# Crystals that contain nitrogen and their density of states near the Fermi level and mean nearest-neighbour distance

The density of states near the Fermi level and mean nearest-neighbour distance shown here for 6 crystals that contain nitrogen were obtained by calculation, with vdW-DF2 as the method and SIESTA as the program. The mean atomic mass in the table is taken from the formula rather than from the calculations.

| crystal | structure | mean atomic mass (u) | DOS within 0.2 eV of the Fermi level (states/eV per atom) | mean nearest-neighbour distance (Å) |
|---|---|---|---|---|
| Ti2CN | R-3m | 30.4 | 0.386 | 2.1864 |
| V2N | I4_1/amd | 38.6 | 0.637 | 2.0644 |
| KCuMoN2 | P-4m2 | 45.3 | 0.658 | 2.2641 |
| HfTi2CN2 | P3m1 | 52.4 | 0.412 | 2.2165 |
| Hf2CN | R-3m | 95.7 | 0.248 | 2.3310 |
| TaWN2 | Pmm2 | 98.2 | 0.441 | 2.2599 |

The highest density of states near the Fermi level in the table belongs to KCuMoN2, at 0.658 states/eV per atom, and the lowest to Hf2CN, at 0.248 states/eV per atom. In this set, the mean nearest-neighbour distance does not follow the density of states near the Fermi level in any recognisable way. The 3 crystals that contain carbon have a mean density of states near the Fermi level of 0.349 states/eV per atom, the others one of 0.579 states/eV per atom.